The density of states near the Fermi level and mean nearest-neighbour distance of crystals that contain carbon from calculation

Calculations with the unnamed code at the r2SCAN+rVV10 level supply the density of states near the Fermi level and mean nearest-neighbour distance of the 16 crystals that contain carbon assembled in the table.

```
crystal     structure  DOS within 0.2 eV of the Fermi level (states/eV per atom)  mean nearest-neighbour distance (Å)
Nb2V2CN3         P4mm                                                      0.701                               2.0598
V3RuCN3          P3m1                                                      0.572                               2.0150
Sc2AlC2        I4/mmm                                                      0.505                               2.0747
NbSnPbC           R3m                                                      0.463                               2.3486
Ti2Se2C        I4/mmm                                                      0.389                               2.2872
Sc2BC2         I4/mmm                                                      0.347                               1.7765
Zr2Nb2CN3        P4mm                                                      0.333                               2.2070
TaWC             P3m1                                                      0.319                               2.1406
ZrSi2C3          P3m1                                                      0.292                               1.8701
TiAlMoC         P-3m1                                                      0.292                               2.2686
Sc2PC2         I4/mmm                                                      0.280                               1.9359
ZrSi3Ge2C2       P3m1                                                      0.251                               2.1072
Si3SnPbC3        P3m1                                                      0.182                               2.0250
GeSn5C4           R3m                                                      0.142                               2.2264
Hf2TiC3        I4/mmm                                                      0.123                               2.2183
NiC6           P6/mmm                                                      0.057                               1.5475
```

The largest mean nearest-neighbour distance in the set belongs to NbSnPbC (2.3486 Å), and the smallest to NiC6 (1.5475 Å). Across the table, the density of states near the Fermi level and the mean nearest-neighbour distance appear largely unrelated.